Calculated band gap, ionisation energy and electron affinity of films that contain oxygen

For 11 films that contain oxygen, the band gap, ionisation energy and electron affinity were calculated with PBE0@PBE using GPAW. The results are given in the table below. The geometries used here were taken from earlier relaxations with LDA.

```
crystal	crystal structure	film	band gap (eV)	ionisation energy (eV)	electron affinity (eV)
Bi2SeO2(101)	I4/mmm	11.0 Å	2.815	5.45	2.6
ZrHfO4(010)	Pmmn	3.5 Å	6.236	7.53	1.3
YTaO4(010)	P2/c	10.7 Å	6.925	9.22	2.3
CO2(100)	P4_12_12	8.0 Å	7.252	9.80	2.6
SiGeO4(100)	Pmn2_1	4.1 Å	2.905	8.89	6.0
ZrO2(010)	P2_1/c	10.4 Å	4.133	5.07	0.9
InHO2(100)	Pmn2_1	6.5 Å	4.333	8.41	4.1
Ta2O5(010)	Cmmm	13.0 Å	3.485	7.18	3.7
NaNbO3(11-20)	R3c	8.1 Å	5.455	8.74	3.3
Mg2ZnCdO4(11-20)	P3m1	4.9 Å	4.184	7.25	3.1
SnSiO4(010)	Cmmm	12.7 Å	4.266	8.95	4.7
```

A tendency was seen for the band gap to be larger in crystals with a higher ionisation energy. An exception was SiGeO4(100), whose ionisation energy of 8.89 eV exceeded the 7.53 eV of ZrHfO4(010), while its band gap of 2.905 eV was smaller than the 6.236 eV of ZrHfO4(010). Another exception concerned SnSiO4(010) and NaNbO3(11-20). The ionisation energy of SnSiO4(010), 8.95 eV, was higher than the 8.74 eV of NaNbO3(11-20), whereas its band gap, 4.266 eV, was smaller than the 5.455 eV found for NaNbO3(11-20). The largest band gap in the set belonged to CO2(100), at 7.252 eV, while Bi2SeO2(101) had the smallest band gap, at 2.815 eV. With 8.89 eV and 8.74 eV, SiGeO4(100) and NaNbO3(11-20) hardly differed in ionisation energy. Their band gap, however, was 2.905 eV and 5.455 eV.